The surface energy and maximum atomic spin moment listed here for 21 films with (111) faces are calculated values. We obtained them with PBE in VASP.

| crystal | crystal structure | film | surface energy (J/m²) | max. spin moment of an atom (μB) |
|---|---|---|---|---|
| Ni3Pd(111) | Cu3Au type | 4.2 Å | 1.647 | 0.764 |
| Fe3Pt(111) | Cu3Au type | 4.3 Å | 1.895 | 2.899 |
| MnNi3(111) | Cu3Au type | 6.2 Å | 2.011 | 3.647 |
| Fe3Si(111) | Cu3Au type | 6.2 Å | 1.856 | 2.264 |
| Ni(111) | fcc | 6.1 Å | 1.934 | 0.698 |
| FeNi3(111) | Cu3Au type | 6.1 Å | 2.002 | 3.001 |
| CeB6(111) | Pm-3m | 4.8 Å | 1.647 | 0.677 |
| Ni3Pt(111) | Cu3Au type | 10.6 Å | 1.749 | 0.762 |
| GaNi3(111) | Cu3Au type | 8.3 Å | 1.583 | 0.305 |
| Fe(111) | bcc | 7.4 Å | 2.683 | 2.839 |
| Fe3Pd(111) | Cu3Au type | 4.3 Å | 1.793 | 2.776 |
| Co(111) | Fd-3m | 9.4 Å | 2.393 | 1.842 |
| MnZn3(111) | Cu3Au type | 4.4 Å | 0.937 | 3.422 |
| Co3W(111) | Cu3Au type | 4.1 Å | 2.486 | 0.788 |
| MnPt3(111) | Cu3Au type | 9.1 Å | 1.646 | 3.973 |
| Co3Ag(111) | Cu3Au type | 4.3 Å | 1.322 | 1.873 |
| Fe3Ge(111) | Cu3Au type | 10.5 Å | 1.502 | 2.331 |
| Co3Cu(111) | Cu3Au type | 4.1 Å | 1.780 | 1.796 |
| VPt3(111) | Cu3Au type | 11.3 Å | 1.674 | 1.412 |
| NiPt3(111) | Cu3Au type | 9.0 Å | 1.542 | 0.828 |
| FePd3(111) | Cu3Au type | 4.5 Å | 1.403 | 3.323 |

Knowing the surface energy of a crystal in this table tells you little about its maximum atomic spin moment. MnPt3(111) has the largest maximum atomic spin moment in the table, at 3.973 μB. The smallest maximum atomic spin moment belongs to GaNi3(111), at 0.305 μB. Ni3Pd(111) (1.647 J/m²) and MnPt3(111) (1.646 J/m²) are close in surface energy, but their maximum atomic spin moments differ clearly, at 0.764 μB and 3.973 μB.